Minimum optical phonon frequency, bulk modulus, effective hole mass and effective electron mass of crystals that contain sulfur: calculated values

I ran r2SCAN+D3(BJ) calculations in VASP for 8 crystals that contain sulfur, and the table gives their minimum optical phonon frequency, bulk modulus, effective hole mass and effective electron mass.

```
crystal    structure  min. optical phonon at Γ (cm⁻¹)  bulk modulus (GPa)  hole mass (mₑ)  electron mass (mₑ)
Al4TeSeS2       P3m1                               22               30.94           0.311                0.71
Al4TeSe2S       P3m1                               22               29.75           0.320                0.48
GaInS2           R3m                               68               38.43           0.401                0.20
SiS2       CdI2 type                              241               48.38           0.497                0.38
HfS2       CdI2 type                              159               39.52           0.784                0.61
ZrS2       CdI2 type                              164               38.35           0.792                0.67
Au2C2SN2O         Pm                               38               16.78           0.915                0.92
SiS2            Ibam                               82               17.22           1.559                0.87
```

- The highest bulk modulus in the table belongs to SiS2 (CdI2 type) (48.38 GPa), the lowest to Au2C2SN2O (16.78 GPa).
- The bulk modulus and the effective electron mass tend to move in opposite directions in this set.
- An exception to this is ZrS2. Its bulk modulus (38.35 GPa) is higher than that of Al4TeSe2S (29.75 GPa), yet its effective electron mass (0.67 mₑ) is larger than the 0.48 mₑ of Al4TeSe2S.
- A pair with almost equal bulk modulus is GaInS2 and ZrS2, at 38.43 GPa and 38.35 GPa. Their effective electron mass differs clearly, at 0.20 mₑ and 0.67 mₑ.